Listed here are 11 films with (100) faces together with their density of states near the Fermi level, mean nearest-neighbour distance and work function. The calculations used PBE as implemented in the unnamed code.

| crystal | crystal structure | film | DOS within 0.2 eV of the Fermi level (states/eV per atom) | mean nearest-neighbour distance (Å) | work function (eV) |
|---|---|---|---|---|---|
| IrRu2(100) | Immm | 6.8 Å | 1.4 | 2.5800 | 4.4 |
| VCrPt4(100) | C2/m | 12.6 Å | 1.0 | 2.6720 | 5.0 |
| Ti2N(100) | rutile | 14.9 Å | 0.8 | 2.0606 | 3.3 |
| IrO2(100) | rutile | 6.8 Å | 0.8 | 1.9625 | 6.2 |
| VRuN(100) | I-4m2 | 8.1 Å | 0.7 | 2.0035 | 4.2 |
| WMoSi4(100) | Cmmm | 4.6 Å | 0.7 | 2.5328 | 4.3 |
| Ni2B(100) | I4/mcm | 9.9 Å | 0.7 | 2.0429 | 4.4 |
| LaNi2SiSn(100) | I4mm | 4.3 Å | 0.7 | 2.4146 | 3.7 |
| AlIn6(100) | – | 12 Å, In at the surface | 0.5 | 3.1321 | 3.9 |
| Cu3Ag3Sb2(100) | – | 9 Å, Ag at the surface | 0.3 | 2.6932 | 4.3 |
| Au9HgSn2(100) | C2 | 13.2 Å | 0.3 | 2.8326 | 4.6 |

In this table, density of states near the Fermi level and work function show no clear relation. Of all entries, IrO2(100) has the largest work function (6.2 eV) and Ti2N(100) the smallest (3.3 eV).